Collected here are 12 crystals of two elements together with their Drude plasma energy and elastic constant C12, as calculated in VASP with PBE.

| crystal | structure | Drude plasma energy (eV) | C12 (GPa) |
|---|---|---|---|
| ScSb | rock salt | 2.8 | 23.5 |
| Al2Co | I4/mmm | 3.5 | 146.3 |
| ZrB2 | P6/mmm | 4.4 | 54.4 |
| SrTl | CsCl type | 5.4 | 19.0 |
| MnNi | CsCl type | 5.4 | 144.5 |
| NiSi2 | fluorite | 5.7 | 126.2 |
| MnFe | CsCl type | 6.2 | 194.5 |
| ZnNi | P4/mmm | 6.2 | 83.9 |
| CuPt3 | Cu3Au type | 6.3 | 188.6 |
| CoCu | WC type | 6.4 | 151.4 |
| Cu3Pt | Cu3Au type | 6.5 | 147.9 |
| NbW | CsCl type | 8.1 | 165.2 |

At 8.1 eV, the Drude plasma energy of NbW is the highest in the table. At the other end stands ScSb, whose Drude plasma energy of 2.8 eV is the lowest. The elastic constant C12 and the Drude plasma energy largely go together: a higher elastic constant C12 usually comes with a higher Drude plasma energy. Not every pair fits, however. Compared with Cu3Pt, MnFe has the higher elastic constant C12, 194.5 GPa against 147.9 GPa, and still its Drude plasma energy of 6.2 eV is lower than the 6.5 eV of Cu3Pt. Al2Co and ZnNi likewise break the trend: Al2Co has the higher elastic constant C12 (146.3 GPa against 83.9 GPa), yet its Drude plasma energy of 3.5 eV is lower than the 6.2 eV found for ZnNi. The comparison of Al2Co with Cu3Pt shows that a similar elastic constant C12 (146.3 GPa and 147.9 GPa) does not imply a similar Drude plasma energy (3.5 eV and 6.5 eV).